The data set contains 11 crystals with the wurtzite structure. For each, the minimum direct gap, mean nearest-neighbour distance, lattice parameter c and density were calculated with TM, using VASP.

| crystal | minimum direct gap (eV) | mean nearest-neighbour distance (Å) | c (Å) | density (g/cm³) |
|---|---|---|---|---|
| MgS | 3.7 | 2.438 | 6.420 | 2.094 |
| MgO | 3.4 | 1.972 | 4.995 | 2.839 |
| BeO | 7.6 | 1.646 | 4.381 | 3.015 |
| BP | 2.8 | 1.948 | 5.264 | 3.026 |
| SiC | 4.0 | 1.878 | 5.036 | 3.247 |
| AlN | 4.3 | 1.887 | 4.977 | 3.275 |
| MgTe | 2.9 | 2.781 | 7.407 | 3.804 |
| ZnS | 2.4 | 2.326 | 6.226 | 4.162 |
| AlSb | 1.2 | 2.658 | 7.137 | 4.263 |
| GaN | 1.9 | 1.952 | 5.182 | 6.075 |
| BSb | 1.4 | 2.251 | 6.056 | 6.239 |

Within the table, the minimum direct gap is largest for BeO, at 7.6 eV, and smallest for AlSb, at 1.2 eV. As a tendency, the density is lower for crystals whose minimum direct gap is larger. AlN and MgO run against the tendency: with a minimum direct gap of 4.3 eV against 3.4 eV, AlN has the larger minimum direct gap, whereas its density, 3.275 g/cm³ against 2.839 g/cm³, is higher.